Computed mean nearest-neighbour distance and minimum direct gap of selected crystals of space group R-3m

For 7 crystals of space group R-3m, the mean nearest-neighbour distance and minimum direct gap were calculated with WC using SIESTA, and the results are given below.

<table>
<tr><th>crystal</th><th>mean nearest-neighbour distance (Å)</th><th>minimum direct gap (eV)</th></tr>
<tr><td>AlAgO2</td><td>1.971</td><td>2.9</td></tr>
<tr><td>Al4C3</td><td>1.975</td><td>1.9</td></tr>
<tr><td>Sc3Zn2GaO8</td><td>2.024</td><td>3.0</td></tr>
<tr><td>InAgO2</td><td>2.106</td><td>0.9</td></tr>
<tr><td>RbLaO2</td><td>2.576</td><td>3.4</td></tr>
<tr><td>YTlS2</td><td>2.840</td><td>2.3</td></tr>
<tr><td>NaAuBr2</td><td>2.895</td><td>1.0</td></tr>
</table>

The minimum direct gap ranges from 0.9 eV for InAgO2 to 3.4 eV for RbLaO2. In this table, the minimum direct gap and the mean nearest-neighbour distance show no clear relation.